Each row of the table belongs to one of 10 point defects in crystals that contain oxygen and gives distance to the site's neighbours, maximum gap near the Fermi level and change in volume per atom, calculated with PBEsol in VASP 6.6.1.

```
crystal     crystal structure                      defect  mean distance to neighbours (Å)  max. gap near the Fermi level (eV)  change in volume (%)
GeO2                   P3_221                    16.7% Bi                           2.1332                               2.237                  6.46
ZnCdC2O6                  R-3                      25% Ga                           1.7635                               2.326                  4.90
Li2O             antifluorite                     2.5% Cd                           2.2721                               3.269                  4.67
BaSrTi2O6                 R3m                    12.5% Bi                           2.1655                               0.816                  4.42
Si3GeO8                  Cmmm  Al-doped, cell of 24 atoms                           1.8707                               3.846                  1.77
Ba2TiPbO6               Fm-3m  Rb-doped, cell of 30 atoms                           2.9699                               1.456                  0.25
Ba3Mn2O8                 R-3m  Cr-doped, cell of 26 atoms                           1.6983                               1.429                  0.18
MgZnSi2O6                  R3  Li-doped, cell of 40 atoms                           2.1323                               4.646                 -0.52
Ba3ZrSn2O9             P4/mmm  Sr-doped, cell of 30 atoms                           2.9064                               1.500                 -0.75
LaAuO2                   R-3m                    14.3% Ni                           1.7583                               1.221                 -1.44
```

The maximum gap near the Fermi level does not follow the change in volume per atom in any clear way across these crystals.